# Calculated maximum shift of a host atom, maximum atomic spin moment and defect formation energy of point defects in crystals that contain nitrogen

For 11 point defects in crystals that contain nitrogen, the maximum shift of a host atom, maximum atomic spin moment and defect formation energy were calculated with r2SCAN+rVV10, using the unnamed plane-wave code. The table collects the results.

| crystal | crystal structure | defect | max. shift of a host atom (Å) | max. spin moment of an atom (μB) | defect formation energy (eV) |
|---|---|---|---|---|---|
| Sc3Al3GaIn4BN12 | P3 | In vacancy (site 3 of 4), cell of 23 atoms | 0.1 | 0.656 | 6.20 |
| Al3Ga5N8 | P3m1 | Ga vacancy (site 5 of 5), cell of 47 atoms | 0.2 | 0.578 | 7.58 |
| Al2GaInN4 | P-42m | In vacancy, cell of 31 atoms | 0.0 | 0.511 | 5.92 |
| Sc3Ga2InN6 | Cm | Sc vacancy (site 2 of 3), cell of 23 atoms | 0.2 | 0.504 | 9.31 |
| ScAlN2 | P4/mmm | Sc vacancy, cell of 63 atoms | 0.3 | 0.487 | 9.70 |
| AlIn3P3N | Amm2 | In vacancy (next to 1 N), cell of 31 atoms | 0.7 | 0.481 | 4.45 |
| B6PN5 | P31m | N interstitial, cell of 37 atoms | 0.6 | 0.255 | 6.05 |
| ScAl3Ga2N6 | Cm | N vacancy (site 3 of 6), cell of 35 atoms | 0.2 | 0.136 | 5.53 |
| Mg3BN3 | P4/mmm | B interstitial, cell of 57 atoms | 0.7 | 0.065 | 2.00 |
| Si3N4 | P6_3/m | N vacancy (site 2 of 2), cell of 41 atoms | 0.1 | 0.052 | 6.38 |
| BN | R3m | N vacancy, cell of 49 atoms | 0.1 | 0.047 | 8.17 |

The defect formation energy does not follow the maximum atomic spin moment in any clear way within this set. Defect energies here are for neutral defects, with atoms exchanged against the pure elements.